**A table of crystals that contain sulfur with their band gaps**

For 7 crystals that contain sulfur, the table gives the band gaps. These are calculated values, obtained with rSCAN in VASP. Before these calculations, the structures were relaxed with a different method, PBE. Note the difference in origin: the mean atomic mass follows from the formula, while the other values were calculated.

| crystal | band gap (eV) | mean atomic mass (u) |
|---|---|---|
| SiS2 (P6_3/mmc) | 0.00 | 30.7 |
| Cu6SbAsS8 (Pm) | 0.00 | 52.2 |
| Cr4InCuS8 (F-43m) | 0.36 | 45.9 |
| La2ZrS2N2 (P-6m2) | 0.64 | 65.9 |
| Ge4Sn2Te4SeS (Pm) | 0.65 | 95.8 |
| CdPbS2 (Pmn2_1) | 1.78 | 95.9 |
| SnPb2S4 (Ama2) | 2.01 | 94.5 |

The mean atomic mass hardly differs between Ge4Sn2Te4SeS (95.8 u) and SnPb2S4 (94.5 u). Their band gaps, however, are quite different, 0.65 eV against 2.01 eV. Crystals with a higher mean atomic mass mostly have a larger band gap as well. Cu6SbAsS8 and Cr4InCuS8 go against the tendency. Although the mean atomic mass of Cu6SbAsS8 is higher (52.2 u versus 45.9 u), its band gap is smaller than that of Cr4InCuS8 (0.00 eV versus 0.36 eV).